Below are maximum gap near the Fermi level and maximum atomic spin moment for 9 point defects in crystals that contain caesium. The values come from LDA calculations run in SIESTA 5.4.2. All crystals were relaxed with PBEsol first.

| crystal | crystal structure | defect | max. gap near the Fermi level (eV) | max. spin moment of an atom (μB) |
|---|---|---|---|---|
| CsKAs2F12 | P-1 | 25% Si | 4.929 | 0.17 |
| Cs2Mg2I3Br3 | P-6m2 | Ag-doped, cell of 30 atoms | 3.103 | 0.18 |
| Cs2HgS2 | Pbam | Ag-doped, cell of 30 atoms | 1.948 | 0.32 |
| Cs3ZnBr5 | I4/mcm | Al-doped, cell of 36 atoms | 2.901 | 0.35 |
| CsCl | rock salt | Cl interstitial, cell of 33 atoms | 4.177 | 0.42 |
| CsBr | CsCl type | Te-doped, cell of 32 atoms | 3.253 | 0.79 |
| Cs2NiO2 | I4/mmm | Li-doped, cell of 25 atoms | 0.742 | 1.09 |
| Cs2ReCl6 | Fm-3m | Se-doped, cell of 36 atoms | 0.449 | 2.14 |
| CsKMnH6 | F-43m | Cr-doped, cell of 36 atoms | 1.871 | 2.86 |

2.86 μB for Cr-doped CsKMnH6 is the largest maximum atomic spin moment listed. The smallest is 0.17 μB, for CsKAs2F12 with 25% Si. Maximum atomic spin moment and maximum gap near the Fermi level tend to move in opposite directions. A larger maximum atomic spin moment usually comes with a smaller maximum gap near the Fermi level. Te-doped CsBr and Ag-doped Cs2HgS2 go against this. Te-doped CsBr has the larger maximum atomic spin moment (0.79 μB against 0.32 μB), yet its maximum gap near the Fermi level is larger: 3.253 eV against 1.948 eV.